We start from a table of 11 crystals of space group P4/nmm. For each one it gives the minimum optical phonon frequency, elastic constant C44, density and elastic constant C33, as calculated with PET-OMat-S in UPET.

```
crystal,min. optical phonon at Γ (cm⁻¹),C44 (GPa),density (g/cm³),C33 (GPa)
KMgSb,73.49,11.03,3.14,32.4
TiVGe,117.65,76.61,6.24,290.4
ScHfAl,70.63,9.73,6.31,137.8
ZrNiGe2,90.94,82.26,7.50,163.8
KMgAs,95.41,13.49,2.78,37.8
ScInN2,109.39,123.70,6.34,268.1
NaAuSe,-77.70,10.85,7.51,55.9
ZrTiGe,99.76,48.04,6.27,253.2
KMgBi,50.77,9.85,4.34,27.9
LiBeBi,22.61,13.55,6.54,50.6
KMgP,103.10,15.31,2.06,41.9
```

As a rule, the minimum optical phonon frequency and the elastic constant C44 rise together here, although the rule need not hold for every pair. Check KMgP and ZrNiGe2 for yourself. KMgP has the higher minimum optical phonon frequency (103.10 cm⁻¹, against 90.94 cm⁻¹ for ZrNiGe2), yet its elastic constant C44 (15.31 GPa) is lower than that of ZrNiGe2 (82.26 GPa). We see the same departure from the trend for KMgSb and LiBeBi. Although KMgSb has a higher minimum optical phonon frequency than LiBeBi (73.49 cm⁻¹ versus 22.61 cm⁻¹), its elastic constant C44 (11.03 GPa) is lower than that of LiBeBi (13.55 GPa). When one element is replaced by the one below it in the periodic table, the elastic constant C44 goes down each time (KMgP 15.31 GPa, KMgAs 13.49 GPa, KMgSb 11.03 GPa, KMgBi 9.85 GPa). The highest elastic constant C44 in the table is that of ScInN2, at 123.70 GPa. At the other end stands ScHfAl, with 9.73 GPa. In the table of phonon frequencies, a negative entry stands for an imaginary frequency. An imaginary frequency tells us that the structure is not stable in this form.